Effective electron mass and band gap for a set of crystals of space group P6_3/mmc

Here we present effective electron mass and band gap for 13 crystals of space group P6_3/mmc, all calculated with PBE in VASP.

\begin{tabular}{lrr}
\hline
crystal & electron mass (mₑ) & band gap (eV) \\
\hline
Zn2Ga2O5 & 0.18 & 1.005 \\
SnO2 & 0.23 & 1.379 \\
Sr3BAsO3 & 0.26 & 1.912 \\
AlBiO3 & 0.27 & 1.389 \\
Cs3IO & 0.34 & 1.518 \\
LiBiO2 & 0.41 & 0.659 \\
Ag2CO3 & 0.50 & 0.638 \\
SiO2 & 0.59 & 5.367 \\
PbClF & 0.60 & 3.530 \\
RbVF3 & 0.60 & 0.348 \\
Na2CO3 & 0.61 & 3.186 \\
YCuO2 & 0.73 & 2.644 \\
CsNiI3 & 1.70 & 0.719 \\
\hline
\end{tabular}

Among these crystals, CsNiI3 has the largest effective electron mass (1.70 mₑ) and Zn2Ga2O5 the smallest (0.18 mₑ). We find no clear connection between the effective electron mass and the band gap in this set. For the 10 crystals that contain oxygen, the effective electron mass averages 0.41 mₑ. The other crystals average 0.97 mₑ. RbVF3 and Na2CO3 are close in effective electron mass (0.60 mₑ, 0.61 mₑ) yet far apart in band gap (0.348 eV, 3.186 eV).